**Calculated mean nearest-neighbour distance and band gap of crystals that contain sodium**

Calculated values of mean nearest-neighbour distance and band gap are given for 12 crystals that contain sodium. All calculations were carried out in the unnamed plane-wave code at the PBEsol level.

| crystal | mean nearest-neighbour distance (Å) | band gap (eV) |
|---|---|---|
| NaLiCO3 (C2/m) | 1.5807 | 4.282 |
| NaNbO3 (C2/c) | 1.9977 | 3.737 |
| Na6WSnO8 (P2) | 2.0869 | 2.648 |
| Na2La2Sn3O10 (I4/mmm) | 2.0870 | 1.914 |
| Na2SnO2 (P2_12_12_1) | 2.1517 | 2.318 |
| NaScNCl (R3m) | 2.3752 | 3.408 |
| NaGa2CuTe4 (I-42m) | 2.6286 | 0.000 |
| NaYAg5Ir5 (Cmm2) | 2.6407 | 0.000 |
| NaLi2Lu3Rh3Sb3 (Imm2) | 2.8013 | 0.515 |
| NaLiTeSe (P3m1) | 2.8100 | 0.000 |
| NaAuSe (P4/nmm) | 2.8567 | 0.000 |
| NaIn2 (cubic Laves) | 3.2391 | 0.000 |

When the crystals are compared in pairs, the one with the larger mean nearest-neighbour distance usually has the smaller band gap. A counterexample is NaScNCl, whose mean nearest-neighbour distance (2.3752 Å) is larger than that of Na2La2Sn3O10 (2.0870 Å) but whose band gap (3.408 eV) is larger than the value for Na2La2Sn3O10 (1.914 eV). The 5 crystals that contain oxygen have a mean band gap of 2.980 eV, against 0.560 eV for the rest.